The table below gives the maximum atomic spin moments of 6 crystals that contain zinc, as calculated with mBJ in VASP. Before these calculations, the structures were relaxed with PBEsol. The column with the mean atomic mass is given by the formula alone and is not a calculated result.

| crystal | max. spin moment of an atom (μB) | mean atomic mass (u) |
|---|---|---|
| MnZnTe2 (Cm) | 4.223 | 93.9 |
| MnZnSe2 (Cm) | 4.278 | 69.6 |
| MnZnS2 (Cm) | 4.249 | 46.1 |
| ZnNi3O4 (R-3m) | 1.726 | 38.2 |
| ZnCoF4 (Cmmm) | 2.858 | 33.4 |
| CaMnZnO4 (I4mm) | 2.560 | 32.1 |

Where the maximum atomic spin moment is larger, the mean atomic mass is mostly higher too. This does not hold for MnZnSe2 and MnZnTe2. The maximum atomic spin moment of MnZnSe2 is larger (4.278 μB against 4.223 μB), but its mean atomic mass is lower, at 69.6 u against 93.9 u. MnZnTe2 and MnZnS2 have nearly the same maximum atomic spin moment (4.223 μB and 4.249 μB), but clearly different mean atomic masses: 93.9 u and 46.1 u.